Using the unnamed code with PBEsol, we computed the mean nearest-neighbour distance, formation energy and density of 14 crystals that contain platinum. The results are listed in the table. The column with the mean atomic mass was added from the formulas and was not an output of the calculations.

```json
[
  {"crystal": "CuPt4Ir (I422)", "mean atomic mass (u)": 173, "mean nearest-neighbour distance (Å)": 2.55, "formation energy (eV/atom)": 0.29, "density (g/cm³)": 19.1},
  {"crystal": "Nb3AgPtW3 (Pmmm)", "mean atomic mass (u)": 142, "mean nearest-neighbour distance (Å)": 2.76, "formation energy (eV/atom)": 0.09, "density (g/cm³)": 14.4},
  {"crystal": "CoNi2Cu4Pt (P4/mmm)", "mean atomic mass (u)": 78, "mean nearest-neighbour distance (Å)": 2.50, "formation energy (eV/atom)": 0.06, "density (g/cm³)": 11.3},
  {"crystal": "AgPt3 (Cu3Au type)", "mean atomic mass (u)": 173, "mean nearest-neighbour distance (Å)": 2.79, "formation energy (eV/atom)": 0.03, "density (g/cm³)": 18.8},
  {"crystal": "Cu3Pt (P-6m2)", "mean atomic mass (u)": 96, "mean nearest-neighbour distance (Å)": 2.54, "formation energy (eV/atom)": -0.04, "density (g/cm³)": 12.8},
  {"crystal": "NiCu2Pt (P4/mmm)", "mean atomic mass (u)": 95, "mean nearest-neighbour distance (Å)": 2.57, "formation energy (eV/atom)": -0.06, "density (g/cm³)": 13.1},
  {"crystal": "Fe3Ni5PdPt3 (Pmmm)", "mean atomic mass (u)": 96, "mean nearest-neighbour distance (Å)": 2.51, "formation energy (eV/atom)": -0.10, "density (g/cm³)": 12.9},
  {"crystal": "NbPtMo2 (P4/mmm)", "mean atomic mass (u)": 120, "mean nearest-neighbour distance (Å)": 2.75, "formation energy (eV/atom)": -0.17, "density (g/cm³)": 12.7},
  {"crystal": "PdPtTe4 (P2_1/c)", "mean atomic mass (u)": 135, "mean nearest-neighbour distance (Å)": 2.71, "formation energy (eV/atom)": -0.31, "density (g/cm³)": 9.4},
  {"crystal": "Pd2PtIrGe2 (P4/nmm)", "mean atomic mass (u)": 124, "mean nearest-neighbour distance (Å)": 2.43, "formation energy (eV/atom)": -0.37, "density (g/cm³)": 13.3},
  {"crystal": "AlCu2Pt (I-4m2)", "mean atomic mass (u)": 87, "mean nearest-neighbour distance (Å)": 2.62, "formation energy (eV/atom)": -0.49, "density (g/cm³)": 11.3},
  {"crystal": "Ni2PtRuSi4 (Pm)", "mean atomic mass (u)": 66, "mean nearest-neighbour distance (Å)": 2.33, "formation energy (eV/atom)": -0.64, "density (g/cm³)": 8.4},
  {"crystal": "Al3NiPtIr (P4mm)", "mean atomic mass (u)": 88, "mean nearest-neighbour distance (Å)": 2.55, "formation energy (eV/atom)": -0.84, "density (g/cm³)": 11.1},
  {"crystal": "HfPt3 (P6_3/mmc)", "mean atomic mass (u)": 191, "mean nearest-neighbour distance (Å)": 2.80, "formation energy (eV/atom)": -1.10, "density (g/cm³)": 20.0}
]
```

- HfPt3 had the largest mean nearest-neighbour distance of all the crystals, 2.80 Å, whereas the mean nearest-neighbour distance of Ni2PtRuSi4 was the smallest, 2.33 Å.
- Crystals with a higher mean atomic mass tended to have a larger mean nearest-neighbour distance as well.
- This did not hold for Pd2PtIrGe2 and AlCu2Pt. The mean atomic mass of Pd2PtIrGe2 was higher, 124 u against 87 u, yet its mean nearest-neighbour distance was smaller, 2.43 Å against 2.62 Å.
- Another exception was CuPt4Ir compared with NbPtMo2. With 173 u, CuPt4Ir had the higher mean atomic mass (against 120 u for NbPtMo2), yet we obtained a smaller mean nearest-neighbour distance for CuPt4Ir, 2.55 Å against 2.75 Å.